Calculations with VASP 6.6.1 at the SOGGA level supply the density, mean nearest-neighbour distance and band gap of the 8 crystals of space group R3m assembled in the table.

```
crystal	density (g/cm³)	mean nearest-neighbour distance (Å)	band gap (eV)
SiC	3.233	1.8825	1.806
MgZn3SeS3	3.984	2.3523	1.996
Zn3BeSeS3	4.286	2.2093	2.354
Mg2Zn3TeSe4	4.607	2.4871	0.490
Zn3CdSeS3	4.763	2.3625	1.469
Zn3HgSeS3	5.601	2.3643	1.020
MgHg2PbTe4	6.504	2.8342	0.266
ZnHg2PbTe4	7.060	2.7788	0.302
```

- At one end of the range of band gaps stands Zn3BeSeS3 with 2.354 eV, at the other MgHg2PbTe4 with 0.266 eV.
- In most of these crystals a larger mean nearest-neighbour distance is matched by a smaller band gap, although this holds as a tendency rather than a rule.
- A counterexample is provided by MgZn3SeS3, whose mean nearest-neighbour distance is larger than that of SiC (2.3523 Å against 1.8825 Å) while its band gap is larger (1.996 eV against 1.806 eV).
- Averaged over the 3 crystals that contain tellurium, the band gap is 0.353 eV, while the other crystals average 1.729 eV.
- The comparison of MgZn3SeS3 and Zn3HgSeS3 is instructive: their mean nearest-neighbour distances, 2.3523 Å and 2.3643 Å, nearly coincide, yet their band gaps of 1.996 eV and 1.020 eV are clearly apart.